**Crystals that contain cerium and their density and mean nearest-neighbour distance**

This table covers 11 crystals that contain cerium. For each, it gives the density and mean nearest-neighbour distance. We calculated them with PBEsol in CP2K 2026.2.

```
crystal            density (g/cm³)  mean nearest-neighbour distance (Å)
CeNi2Ge2 (I4/mmm)             8.09                                2.526
CeRh3B (Pm-3m)               10.34                                2.271
CeIr3B (Pm-3m)               16.04                                2.287
CeSnO4 (P4/nmm)               7.13                                2.290
CeCuPbO4 (I4mm)               7.84                                2.163
CeNi2B2C (I4/mmm)             7.36                                1.867
CeSnO4 (P4/mmm)               7.09                                2.288
CeZnCuO4 (I4mm)               6.55                                2.036
CaCeCuO4 (Aem2)               5.85                                2.050
CeCdCuO4 (I4mm)               7.19                                2.127
LaCeCl6 (P-6)                 3.98                                2.915
```

The mean nearest-neighbour distance is largest for LaCeCl6, at 2.915 Å. It is smallest for CeNi2B2C, at 1.867 Å. Knowing the density of a crystal here says little about its mean nearest-neighbour distance.